# Calculated density and volume per atom of crystals of space group Imm2

VASP 6.6.1 calculations with r2SCAN give the density and volume per atom listed here for 10 crystals of space group Imm2.

```
crystal       density (g/cm³)  volume per atom (Å³)
ZnHg2Te3                7.121                 33.01
BiSb3Te4Se2             6.728                 30.67
Al3BiAs2                4.757                 25.58
PtGe2Te2Se              7.345                 25.41
MgAl2In2CdS8            3.826                 20.98
Au3Sn                  15.081                 19.53
Al3Ga2P4N               3.288                 18.09
Hf2SiSnO8               7.874                 11.10
AlGa2N3                 5.206                 11.08
Nb2V2CN3                7.161                  9.90
```

In this table the density and the volume per atom show no clear relation. Density follows from two numbers: mean atomic mass and volume per atom. Divide the first, in u, by the second, in Å³, and multiply by 1.6605 to obtain g/cm³. The density barely separates ZnHg2Te3 from Nb2V2CN3 (7.121 g/cm³, 7.161 g/cm³). The volume per atom does: 33.01 Å³ for ZnHg2Te3, 9.90 Å³ for Nb2V2CN3.